Calculated mean nearest-neighbour distance and density of states near the Fermi level of films with (010) faces

This table covers 10 films with (010) faces. The mean nearest-neighbour distance and density of states near the Fermi level shown for each were computed with PBE, and the runs were done in VASP.

| crystal | crystal structure | film | mean nearest-neighbour distance (Å) | DOS within 0.2 eV of the Fermi level (states/eV per atom) |
|---|---|---|---|---|
| Te(010) | – | 9 Å, Te at the surface | 3.14 | 0.70 |
| CdAg2(010) | Immm | 8.3 Å | 2.94 | 0.36 |
| AgPdSn2(010) | – | 8 Å, Ag at the surface | 2.74 | 0.43 |
| NbMo(010) | – | 9 Å, Mo at the surface | 2.73 | 0.96 |
| VNiPt(010) | Imm2 | 7.3 Å | 2.51 | 1.32 |
| AlNiCu(010) | – | 7 Å, Al at the surface | 2.39 | 0.50 |
| BeAl2Ni3(010) | Cmmm | 18.0 Å | 2.36 | 0.48 |
| Hf5NbC6(010) | C2/m | 4.9 Å | 2.24 | 0.49 |
| HfNbC2(010) | Pmmn | 4.6 Å | 2.19 | 0.41 |
| LaNiC2(010) | Amm2 | 9.1 Å | 1.83 | 0.48 |

The density of states near the Fermi level spans from 0.36 states/eV per atom for CdAg2(010) to 1.32 states/eV per atom for VNiPt(010). Across the table, the density of states near the Fermi level does not follow the mean nearest-neighbour distance in any obvious way. With almost equal mean nearest-neighbour distance (2.74 Å for AgPdSn2(010), 2.73 Å for NbMo(010)), these two still differ clearly in density of states near the Fermi level: 0.43 states/eV per atom against 0.96 states/eV per atom.